**Effective electron mass and Debye temperature for a set of crystals of space group Pm-3m that contain chlorine**

Listed here are effective electron mass and Debye temperature for 18 crystals of space group Pm-3m that contain chlorine. They were obtained from calculations with Quantum ESPRESSO at the PBEsol level.

| crystal | electron mass (mₑ) | elastic Debye temperature (K) |
|---|---|---|
| KAg3Cl4 | 0.275 | 180.9 |
| RbAg3Cl4 | 0.278 | 171.4 |
| Na4I3Cl | 0.294 | 178.8 |
| Li3AgCl4 | 0.324 | 295.3 |
| Mg3PCl3 | 0.346 | 470.1 |
| K4I3Cl | 0.348 | 146.8 |
| Rb3AgCl4 | 0.388 | 174.7 |
| Rb4BrCl3 | 0.405 | 162.7 |
| K4ICl3 | 0.407 | 194.2 |
| Sr3SbCl3 | 0.408 | 240.2 |
| Sr3PCl3 | 0.414 | 290.4 |
| Cs3KCl4 | 0.427 | 148.7 |
| Sr3NCl3 | 0.433 | 322.1 |
| Rb4Cl3F | 0.441 | 182.1 |
| K4Cl3F | 0.468 | 251.9 |
| Cs3NaCl4 | 0.478 | 151.4 |
| Li4HCl3 | 0.515 | 486.8 |
| Ba3SrCl8 | 0.615 | 207.0 |

Of the crystals listed, Ba3SrCl8 has the largest effective electron mass, at 0.615 mₑ, and KAg3Cl4 the smallest, at 0.275 mₑ. Within this set, the Debye temperature does not follow the effective electron mass in any evident way.